Overview of band gap and density in crystals of space group I-4 that contain selenium

Each of the 9 crystals of space group I-4 that contain selenium in the table was calculated with HSE06 in the unnamed code, and the columns give the resulting band gap and density.

<table>
<tr><th>crystal</th><th>band gap (eV)</th><th>density (g/cm³)</th></tr>
<tr><td>LiAl2AgSe4</td><td>3.12</td><td>4.2</td></tr>
<tr><td>Li2HgSiSe4</td><td>2.93</td><td>4.8</td></tr>
<tr><td>AlCu2BSe4</td><td>2.65</td><td>5.1</td></tr>
<tr><td>ZrZnCu2Se4</td><td>1.86</td><td>5.3</td></tr>
<tr><td>GaCu2BSe4</td><td>2.12</td><td>5.6</td></tr>
<tr><td>InCu2BSe4</td><td>1.77</td><td>5.7</td></tr>
<tr><td>GaAg2BSe4</td><td>1.92</td><td>5.8</td></tr>
<tr><td>CuAgHgSnSe4</td><td>0.35</td><td>6.3</td></tr>
<tr><td>TlCu2BSe4</td><td>1.02</td><td>6.4</td></tr>
</table>

The highest density in the table belongs to TlCu2BSe4 (6.4 g/cm³), the lowest to LiAl2AgSe4 (4.2 g/cm³). Crystals with a larger band gap mostly have a lower density, though not without exception. Compare GaCu2BSe4 and ZrZnCu2Se4: the band gap is 2.12 eV for GaCu2BSe4 and 1.86 eV for ZrZnCu2Se4, yet the density of GaCu2BSe4, 5.6 g/cm³, is higher than that of ZrZnCu2Se4, 5.3 g/cm³. In the series AlCu2BSe4 5.1 g/cm³, GaCu2BSe4 5.6 g/cm³, InCu2BSe4 5.7 g/cm³, TlCu2BSe4 6.4 g/cm³, one element moves down its group, and the density rises at each step. A mean density of 5.7 g/cm³ holds for the 6 crystals that contain copper, and a mean of 4.9 g/cm³ for all others.